Density of states near the Fermi level and mean nearest-neighbour distance, calculated for films with (101) faces

Listed below are density of states near the Fermi level and mean nearest-neighbour distance of 7 films with (101) faces. All values were calculated with r2SCAN using the unnamed plane-wave code.

| crystal | crystal structure | film | DOS within 0.2 eV of the Fermi level (states/eV per atom) | mean nearest-neighbour distance (Å) |
|---|---|---|---|---|
| Y2BiO2(101) | I4/mmm | 7.4 Å | 0.2 | 2.3822 |
| La2BiTe(101) | I4_1/amd | 11.6 Å | 0.4 | 3.1761 |
| CoCuSn4(101) | P4/mmm | 14.4 Å | 0.4 | 2.6569 |
| TiAu4(101) | I4/m | 16.9 Å | 0.5 | 2.7613 |
| TiCu(101) | P4/nmm | 8.3 Å | 0.9 | 2.5460 |
| Ti2Pd(101) | I4/mmm | 11.8 Å | 0.9 | 2.6769 |
| V4W3(101) | I4/mmm | 9.1 Å | 1.0 | 2.5444 |

At the ends of the density of states near the Fermi level range stand Y2BiO2(101), with 0.2 states/eV per atom, and V4W3(101), with 1.0 states/eV per atom. No clear link between mean nearest-neighbour distance and density of states near the Fermi level appears here. Split by whether they contain titanium, the crystals give mean densities of states near the Fermi level of 0.8 states/eV per atom for the 3 that do and 0.5 states/eV per atom for the others.